We calculated the minimum direct gaps of 6 crystals of space group Pbcn with PBE, using FLEUR, and the results are listed below. The crystal structures had been relaxed with PBEsol before these calculations. The mean atomic mass column is not computed by the method. It is fixed by the formula of each crystal.

\begin{tabular}{lrr}
\hline
crystal & mean atomic mass (u) & minimum direct gap (eV) \\
\hline
In2O3 & 55.53 & 1.0 \\
SnO2 & 50.24 & 1.3 \\
GeO2 & 34.88 & 1.9 \\
TiO2 & 26.62 & 2.7 \\
ZrO2 & 41.07 & 4.4 \\
HfO2 & 70.16 & 4.8 \\
\hline
\end{tabular}

Knowing the mean atomic mass of one of these crystals tells you little about its minimum direct gap. The series TiO2 2.7 eV, ZrO2 4.4 eV, HfO2 4.8 eV shows a steady rise in minimum direct gap as one element moves down its group.